Maximum zone-centre phonon frequency without LO shift, elastic constant C11 and elastic constant C33 of crystals that contain cerium

Below are 10 crystals that contain cerium. The maximum zone-centre phonon frequency without LO shift, elastic constant C11 and elastic constant C33 shown for them are PET-OMat-S results from UPET.

<table>
<tr><th>crystal</th><th>structure</th><th>max. phonon at Γ, no LO shift (cm⁻¹)</th><th>C11 (GPa)</th><th>C33 (GPa)</th></tr>
<tr><td>CeFeRuP2</td><td>I-4m2</td><td>383</td><td>287</td><td>116</td></tr>
<tr><td>CeFeIrP2</td><td>I-4m2</td><td>358</td><td>261</td><td>71</td></tr>
<tr><td>CeIrAs</td><td>P6_3/mmc</td><td>228</td><td>199</td><td>137</td></tr>
<tr><td>CeNi2SiGe</td><td>I4mm</td><td>339</td><td>195</td><td>180</td></tr>
<tr><td>CeCo2GeSn</td><td>I4mm</td><td>280</td><td>133</td><td>134</td></tr>
<tr><td>CeBC</td><td>I4mm</td><td>1343</td><td>129</td><td>323</td></tr>
<tr><td>Ce2AlCo2As</td><td>P4mm</td><td>309</td><td>103</td><td>92</td></tr>
<tr><td>LaCeSb2Te2</td><td>P4mm</td><td>132</td><td>96</td><td>83</td></tr>
<tr><td>Ce2GaSb4As</td><td>I4mm</td><td>151</td><td>84</td><td>84</td></tr>
<tr><td>LaCeRu2Sn2</td><td>P-6m2</td><td>195</td><td>79</td><td>59</td></tr>
</table>

In the table, CeBC has the highest maximum zone-centre phonon frequency without LO shift. That value is 1343 cm⁻¹. At the other end sits LaCeSb2Te2, with 132 cm⁻¹. Put the elastic constant C11 next to the maximum zone-centre phonon frequency without LO shift. Where the elastic constant C11 is higher, the maximum zone-centre phonon frequency without LO shift is mostly higher as well. Compare CeIrAs with CeBC. The elastic constant C11 is 199 GPa for CeIrAs and 129 GPa for CeBC. The maximum zone-centre phonon frequency without LO shift is 228 cm⁻¹ for CeIrAs and 1343 cm⁻¹ for CeBC. So here the trend breaks, since the maximum zone-centre phonon frequency without LO shift of CeIrAs is lower.